# Volume per atom and density across crystals of space group Pm

Using Quantum ESPRESSO with PBEsol, we calculated the volume per atom and density of 18 crystals of space group Pm. The table summarises these values. The mean atomic mass follows from the formula and does not depend on the calculations.

| crystal | volume per atom (Å³) | density (g/cm³) | mean atomic mass (u) |
|---|---|---|---|
| ZrHfTiPb3O9 | 13.633 | 8.8 | 72 |
| Ag2TeH2O | 16.772 | 6.0 | 60 |
| Ga4Sb2AsP | 24.716 | 5.3 | 79 |
| In3BN4 | 12.720 | 6.7 | 51 |
| AgAu | 16.776 | 15.1 | 152 |
| Al2GaInN4 | 11.858 | 5.2 | 37 |
| Al2InP2N | 18.151 | 3.7 | 41 |
| ScAlGa2N4 | 11.820 | 4.7 | 33 |
| Sc2ZnSnN4 | 13.751 | 5.0 | 41 |
| TaVS5 | 19.961 | 4.7 | 56 |
| GaIn3SbP3 | 26.082 | 5.0 | 79 |
| In2Ag3Au2Pd3 | 16.986 | 12.4 | 127 |
| HfTiW2Si4 | 14.856 | 9.9 | 88 |
| Al2In2SbAs3 | 26.760 | 4.9 | 79 |
| AlGa4In3Sb8 | 30.750 | 5.5 | 102 |
| GaIn7Sb2As6 | 28.966 | 5.6 | 98 |
| ZnCd2Te3 | 32.057 | 5.8 | 112 |
| Al5InP4N2 | 17.448 | 3.2 | 33 |

The highest density in the table belongs to AgAu (15.1 g/cm³). The lowest density belongs to Al5InP4N2 (3.2 g/cm³). Crystals with a higher density mostly have a higher mean atomic mass as well, although this is a tendency rather than a strict rule.

Compare ZrHfTiPb3O9 with AlGa4In3Sb8. Although the density of ZrHfTiPb3O9 (8.8 g/cm³) is higher than that of AlGa4In3Sb8 (5.5 g/cm³), the mean atomic mass of ZrHfTiPb3O9 (72 u) is lower than that of AlGa4In3Sb8 (102 u). Why is AlGa4In3Sb8 less dense than ZrHfTiPb3O9 when its atoms are heavier? Density is the mean atomic mass over the volume per atom, and the volume per atom of AlGa4In3Sb8 is 30.750 Å³, against 13.633 Å³ for ZrHfTiPb3O9. The larger volume fully accounts for the lower density.